This entry collects ionisation energy, band gap and electron affinity for 18 films that contain tin. The values come from LDA calculations carried out in VASP 6.6.1. Before these calculations, the structures had been relaxed using PBEsol.

```
crystal          crystal structure             film  ionisation energy (eV)  band gap (eV)  electron affinity (eV)
SnO2(100)                 P4_2/mnm           11.9 Å                   8.346           1.44                     6.9
GeSnO4(110)                 I4_1md            6.9 Å                   8.356           1.80                     6.6
SnSiO4(010)                   Cmmm           12.9 Å                   7.601           1.50                     6.1
MgSnO3(11-20)                  R-3            7.9 Å                   7.096           1.33                     5.8
Cd2SnO4(010)                  Pbam           14.9 Å                   6.248           0.52                     5.7
ZnSnN2(11-20)                 P3m1            6.8 Å                   5.546           0.18                     5.4
ZnSnTeC(11-20)                 R3m            3.8 Å                   5.307           0.70                     4.6
SnGeSiC(11-20)                P3m1            7.4 Å                   4.777           0.25                     4.5
PbSnS2(10-10)                 R-3m            8.3 Å                   4.776           0.36                     4.4
Ag2SnTe3(100)                 Imm2            4.6 Å                   5.014           0.61                     4.4
GeSn4Te5(11-20)               R-3m            8.8 Å                   4.637           0.33                     4.3
SnS(010)                      Pnma            8.0 Å                   5.337           1.04                     4.3
Li2SnO3(100)                Cmc2_1           10.1 Å                   6.501           2.25                     4.3
Na4SnS4(001)               P-42_1c            6.9 Å                   6.110           2.00                     4.1
GeSnSeS(11-20)                 R3m            4.0 Å                   5.028           1.02                     4.0
GeSn(100)                     Pmma  8.6 Å, H-capped                   4.559           0.55                     4.0
Si2GeSn(11-20)                P3m1  6.1 Å, H-capped                   5.176           1.79                     3.4
SnC(110)               zinc blende  7.1 Å, H-capped                   4.736           2.10                     2.6
```

Crystals with a larger electron affinity generally have a higher ionisation energy as well, though not without exception. SnGeSiC(11-20) does not follow this pattern: its electron affinity is larger than that of Na4SnS4(001) (4.5 eV against 4.1 eV), yet its ionisation energy is lower (4.777 eV against 6.110 eV). Splitting the table, the 6 crystals that contain oxygen give a mean electron affinity of 5.9 eV, while the others give 4.2 eV. The electron affinity ranges from 2.6 eV for SnC(110) to 6.9 eV for SnO2(100).